### Formation energy and volume per atom for a set of crystals of space group R-3

I run PBE calculations in VASP for 9 crystals of space group R-3, and the table shows the resulting formation energy and volume per atom. No calculation goes into the mean atomic mass. The formula fixes it.

```
crystal      formation energy (eV/atom)  volume per atom (Å³)  mean atomic mass (u)
Sc4Ti3O12                        -3.254                 10.93                  27.1
Ti8O13                           -2.955                 11.70                  28.1
La2ZnNiO6                        -2.268                 11.89                  49.8
CaLa2SnO6                        -2.841                 15.00                  53.3
LaTaPb2O6                        -2.339                 15.93                  83.0
Fe5CuSe6                         -0.097                 15.98                  68.0
W6Mo                             -0.004                 16.11                 171.3
TmNi6Te6Se2                      -0.539                 20.92                  96.3
Nd3MnPt5                         -0.891                 21.06                 162.6
```

Of all the crystals here, Nd3MnPt5 comes out with the largest volume per atom (21.06 Å³), while Sc4Ti3O12 has the smallest (10.93 Å³). Crystals with a larger volume per atom mostly have a higher mean atomic mass as well, though not without exception. Compare Fe5CuSe6 with LaTaPb2O6. The volume per atom is 15.98 Å³ for Fe5CuSe6 and 15.93 Å³ for LaTaPb2O6. The mean atomic mass is 68.0 u and 83.0 u. So Fe5CuSe6 has the larger volume per atom and yet the lower mean atomic mass. Averaged over the crystals that contain oxygen, 5 in all, the volume per atom is 13.09 Å³. For the rest it is 18.52 Å³.